The table below lists the minimum direct gap and effective hole mass of 11 crystals of space group R-3m, calculated with PBE in Quantum ESPRESSO.

```
crystal      minimum direct gap (eV)  hole mass (mₑ)
La4HfTi3O14                    2.959           0.684
Mg7Te6Se                       1.007           0.356
Mg3ZnO4                        3.167           1.115
YGaN2                          1.705           0.673
Mg2Zn3O5                       1.697           1.216
LiTlF4                         2.859           4.478
K2HCl                          4.159           4.980
ZnGeN2                         0.953           0.644
Mg6HgS7                        1.292           0.849
SrCaF4                         6.928           3.626
KAsO2                          1.732           2.281
```

Of all entries, K2HCl shows the largest effective hole mass and Mg7Te6Se the smallest, with values of 4.980 mₑ and 0.356 mₑ. The table shows a tendency for the minimum direct gap to be larger in crystals whose effective hole mass is larger. Mg2Zn3O5 and La4HfTi3O14 run against this tendency. Mg2Zn3O5 has the larger effective hole mass of the two (1.216 mₑ and 0.684 mₑ), while its minimum direct gap is smaller (1.697 eV and 2.959 eV). The mean effective hole mass is 0.884 mₑ among the 4 crystals that contain magnesium and 2.481 mₑ among the others.